### Table of density and volume per atom for crystals that contain phosphorus

Unnamed-code calculations with r2SCAN supplied the density and volume per atom of the 10 crystals that contain phosphorus tabulated below. Unlike the other columns, the mean atomic mass requires no calculation beyond the formula.

```
crystal         structure  density (g/cm³)  volume per atom (Å³)  mean atomic mass (u)
GaIn3Sb2AsP            Pm              5.4                 29.36                    95
Al2Ga2Sb3P           Cmm2              4.6                 26.74                    74
Al4In4Sb3AsP4         R3m              4.4                 26.64                    71
Ga3In3Sb2As2P2       Pmm2              5.2                 26.62                    84
LaTaP2Cl2            R-3m              5.4                 23.25                    75
AlGa3SbP3            Pmm2              4.2                 22.30                    56
Ca3Ag3AsP2          P-62c              5.3                 20.40                    65
Al2GaIn2B3P8           Pm              3.7                 18.01                    40
MgZn2P2             P-3m1              4.2                 17.27                    43
Mo3P                I-42m              9.2                 14.46                    80
```

- In this set the density is highest for Mo3P (9.2 g/cm³) and lowest for Al2GaIn2B3P8 (3.7 g/cm³).
- Crystals with a higher mean atomic mass tend to have a higher density as well.
- Against the trend, Al2Ga2Sb3P combines a higher mean atomic mass than Ca3Ag3AsP2 (74 u versus 65 u) with a lower density (4.6 g/cm³ versus 5.3 g/cm³).
- That Al2Ga2Sb3P is less dense than Ca3Ag3AsP2 while having heavier atoms follows from the volumes. Each atom of Al2Ga2Sb3P takes up 26.74 Å³, each atom of Ca3Ag3AsP2 20.40 Å³, and density is the mean atomic mass divided by this volume.
- A mean density of 4.2 g/cm³ holds for the 4 crystals that contain aluminium. For the remaining crystals it is 5.8 g/cm³.